## Point defects in crystals that contain lanthanum: maximum gap near the Fermi level, change in volume per atom and distance to the site's neighbours

This table gathers the maximum gap near the Fermi level, change in volume per atom and distance to the site's neighbours of 11 point defects in crystals that contain lanthanum, all computed at the r2SCAN level with the unnamed code.

| crystal | crystal structure | defect | max. gap near the Fermi level (eV) | change in volume (%) | mean distance to neighbours (Å) |
|---|---|---|---|---|---|
| Na2La2Si3O10 | I4/mmm | 10% F | 2.6 | 1.01 | 1.7957 |
| La2MgGeO6 | R-3 | Ga-doped, cell of 70 atoms | 4.9 | 0.47 | 1.9640 |
| LiLaTi2O6 | Pmm2 | Hf-doped, cell of 40 atoms | 2.7 | 2.06 | 2.0502 |
| LaCuO2 | R-3m | Se-doped, cell of 32 atoms | 2.5 | 3.85 | 2.0855 |
| LaYAl2O6 | R32 | Pb-doped, cell of 40 atoms | 2.2 | 6.01 | 2.2214 |
| BaLa2PdO5 | P4/mbm | Se-doped, cell of 36 atoms | 2.4 | 4.05 | 2.3048 |
| LaYO3 | P-3m1 | 4.17% F | 4.3 | 0.42 | 2.3765 |
| LaInCu2O4 | C2/m | Hg-doped, cell of 32 atoms | 1.4 | 1.27 | 2.5755 |
| LaTaO4 | Cmc2_1 | 12.5% Se | 2.3 | 12.93 | 2.7228 |
| La2O3 | P-3m1 | Br-doped, cell of 45 atoms | 3.8 | 4.02 | 2.8475 |
| La3SbO3 | C2/m | 16.7% Ge | 0.6 | −0.32 | 3.7944 |

In this table, the maximum gap near the Fermi level and the change in volume per atom show no clear relation to each other. The spread in change in volume per atom is bounded by La3SbO3 with 16.7% Ge, at −0.32 %, and LaTaO4 with 12.5% Se, at 12.93 %.